# Antimony-doped crystals and their calculated change in volume per atom and maximum gap near the Fermi level

For 8 antimony-doped crystals, we calculated the change in volume per atom and maximum gap near the Fermi level with PBE, using GPAW. The results are collected in the table below.

```
crystal	crystal structure	defect	change in volume (%)	max. gap near the Fermi level (eV)
SiGe	R3m	Sb-doped, cell of 42 atoms	1.222	0.25
Si2GeC	I-42d	Sb-doped, cell of 32 atoms	1.130	0.22
Si5Ge	P-3m1	Sb-doped, cell of 36 atoms	0.922	0.53
ZnSe	wurtzite	Sb-doped, +2% biaxial strain in the (0001) plane, cell of 36 atoms	0.772	0.79
SiPbC2	R3m	Sb-doped, −1% biaxial strain in the (0001) plane, cell of 28 atoms	0.133	0.57
SiSnC2	P3m1	Sb-doped, cell of 32 atoms	-0.161	1.39
PbSe	rock salt	Sb-doped, cell of 32 atoms	-0.464	0.31
Cs2PbCl6	Fm-3m	Sb-doped, cell of 36 atoms	-0.952	3.24
```

Crystals with a larger change in volume per atom tend to have a smaller maximum gap near the Fermi level, although the trend is not strict. An example that departs from the trend is Sb-doped ZnSe. Its change in volume per atom of 0.772 % lies above the -0.464 % of Sb-doped PbSe, yet its maximum gap near the Fermi level is larger: 0.79 eV against 0.31 eV. The 3 crystals that contain germanium have a mean change in volume per atom of 1.091 %, the others one of -0.134 %. The values of the change in volume per atom span a range between Sb-doped Cs2PbCl6, at -0.952 %, and Sb-doped SiGe, at 1.222 %.